For 10 crystals that contain indium, the effective electron mass, formation energy, effective hole mass and mean nearest-neighbour distance were calculated with PBEsol using VASP 6.6.1, and the table gives the results.

\begin{tabular}{lrrrr}
\hline
crystal & electron mass (mₑ) & formation energy (eV/atom) & hole mass (mₑ) & mean nearest-neighbour distance (Å) \\
\hline
Na2ScInF6 (Fm-3m) & 0.78 & -2.8133 & 0.9 & 2.29 \\
Y2Al3In3N8 (R-3m) & 0.43 & -0.7543 & 0.7 & 2.21 \\
YSc2InO6 (R32) & 0.42 & -3.0341 & 0.7 & 2.07 \\
La2Sc8AlInN12 (C2/m) & 0.36 & -1.5813 & 0.5 & 2.17 \\
ScAlIn2N4 (I-4) & 0.32 & -0.7892 & 3.5 & 1.99 \\
ScAl2In3N6 (C2) & 0.20 & -0.6024 & 0.6 & 2.14 \\
Al3In2As5 (C2) & 0.07 & -0.3373 & 0.2 & 2.49 \\
Al3Ga2InAs6 (P1) & 0.06 & -0.3464 & 0.1 & 2.46 \\
Al2GaInSbAs3 (Amm2) & 0.06 & -0.2686 & 0.1 & 2.50 \\
AlGaIn4As3P3 (Cm) & 0.04 & -0.2465 & 0.1 & 2.47 \\
\hline
\end{tabular}

Crystals with a larger mean nearest-neighbour distance mostly have a smaller effective hole mass. Compare Na2ScInF6 with ScAl2In3N6: the mean nearest-neighbour distance is 2.29 Å against 2.14 Å, while the effective hole mass is 0.9 mₑ against 0.6 mₑ, so Na2ScInF6 has the larger effective hole mass despite the larger mean nearest-neighbour distance. The comparison of Al3In2As5 with Al3Ga2InAs6 gives one more exception. Although Al3In2As5 has the larger mean nearest-neighbour distance (2.49 Å against 2.46 Å), its effective hole mass is larger than that of Al3Ga2InAs6 (0.2 mₑ against 0.1 mₑ). Al2GaInSbAs3 has the largest mean nearest-neighbour distance, 2.50 Å, while ScAlIn2N4 has the smallest, 1.99 Å.